Lattice parameter a, Poisson's ratio and density of crystals with the fluorite structure

I calculated the lattice parameter a, Poisson's ratio and density of 7 crystals with the fluorite structure with LDA, running SIESTA 5.4.2, and set out the values in the table below. I have included the mean atomic mass for reference. It is taken from the formula, not computed.

| crystal | a (Å) | Poisson's ratio | density (g/cm³) | mean atomic mass (u) |
|---|---|---|---|---|
| IrSi2 | 5.652 | 0.44 | 9.1 | 83 |
| PtPb2 | 6.679 | 0.42 | 13.6 | 203 |
| CoGe2 | 5.555 | 0.37 | 7.9 | 68 |
| NiSi2 | 5.362 | 0.35 | 4.9 | 38 |
| BaCl2 | 7.154 | 0.34 | 3.8 | 69 |
| BaF2 | 6.066 | 0.33 | 5.2 | 58 |
| CoSi2 | 5.284 | 0.33 | 5.2 | 38 |

There is a tendency, though not a strict one, for the Poisson's ratio to increase with the mean atomic mass. Consider BaF2 and NiSi2. The mean atomic mass is 58 u for BaF2 and 38 u for NiSi2, so BaF2 has the higher mean atomic mass. Its Poisson's ratio, however, is lower: 0.33, as against 0.35. The volumes here come from LDA, which usually underestimates them slightly. The densities are therefore slightly overestimated.